## Survey of crystals of space group P2_1 with respect to volume per atom and bulk modulus

The following table contains 12 crystals of space group P2_1. For each, the volume per atom and bulk modulus were computed with SevenNet-l3i5 in SevenNet.

\begin{tabular}{lrr}
\hline
crystal & volume per atom (Å³) & bulk modulus (GPa) \\
\hline
HfSi2SnO8 & 20.54 & 15 \\
Si3Ge3Sn2 & 25.17 & 61 \\
Ni2SbPS2 & 16.02 & 83 \\
Ga2FeCo & 13.00 & 116 \\
Ir2SiGe & 14.86 & 127 \\
YScAlN3 & 13.99 & 129 \\
Ru2SiGe & 14.06 & 144 \\
AlGaInN3 & 12.59 & 159 \\
CoIrSiGe & 13.41 & 164 \\
Ni4Si3Ge & 11.88 & 169 \\
ScNbO4 & 11.31 & 186 \\
CoIrSi2 & 12.33 & 234 \\
\hline
\end{tabular}

At the two ends of the range in bulk modulus are HfSi2SnO8, with 15 GPa, and CoIrSi2, with 234 GPa. Across the table, the volume per atom tends to decrease as the bulk modulus increases, though not in every case. Not every pair follows the trend, however. Ru2SiGe has a higher bulk modulus than Ga2FeCo, with 144 GPa compared with 116 GPa, but its volume per atom of 14.06 Å³ is larger than the 13.00 Å³ of Ga2FeCo.